Minimum direct gap, ionisation energy and electron affinity of films with (11-20) faces that contain germanium

The table below lists minimum direct gap, ionisation energy and electron affinity for 18 films with (11-20) faces that contain germanium. All values were calculated with HSE06@PBE in GPAW 26.7.0. The structures were not relaxed with the method used here. That step was done with PBE.

```
crystal,crystal structure,film,minimum direct gap (eV),ionisation energy (eV),electron affinity (eV)
Mg4SiGe(11-20),R-3m,9.0 Å,0.89,4.023,3.1
CaGaGeH(11-20),P3m1,6.2 Å,0.92,4.255,3.4
GeTe(11-20),R3m,4.2 Å,1.15,4.784,3.8
Ge2SnTeSe2(11-20),P3m1,6.2 Å,1.31,5.087,4.1
Ge2SnTe2Se(11-20),P3m1,4.2 Å,1.41,5.043,3.8
GeSn2Te2Se(11-20),P3m1,4.3 Å,1.47,5.034,3.7
GeSnTeS(11-20),R3m,8.3 Å,1.48,5.148,3.7
SiGe3(11-20),R3m,"12.0 Å, H-capped",1.50,4.716,3.3
GeSnTeSe(11-20),R3m,4.2 Å,1.61,5.183,3.7
MgGeN2(11-20),P3m1,4.9 Å,1.85,6.083,4.2
GeSnSe2(11-20),R3m,4.1 Å,1.97,5.273,3.6
SiGe(11-20),wurtzite,"11.9 Å, H-capped",2.05,4.850,3.1
Si3Ge(11-20),R3m,"5.9 Å, H-capped",2.15,5.200,3.0
ZnGeO3(11-20),R3c,10.2 Å,2.66,8.395,5.7
SiGe5(11-20),P3m1,"4.0 Å, H-capped",2.74,5.366,2.8
Si5Ge(11-20),P3m1,"3.9 Å, H-capped",2.84,5.520,2.7
SrMoGeO6(11-20),P312,10.3 Å,4.14,8.420,4.3
BaGeF6(11-20),R-3m,11.2 Å,7.88,10.869,3.0
```

The highest ionisation energy belongs to BaGeF6(11-20), with 10.869 eV. The lowest belongs to Mg4SiGe(11-20), with 4.023 eV. Crystals with a larger minimum direct gap mostly have a higher ionisation energy as well. It is a tendency, not a strict rule. Compare SiGe3(11-20) with Ge2SnTeSe2(11-20). SiGe3(11-20) has the larger minimum direct gap of the two, 1.50 eV against 1.31 eV. Its ionisation energy is still lower, 4.716 eV against 5.087 eV.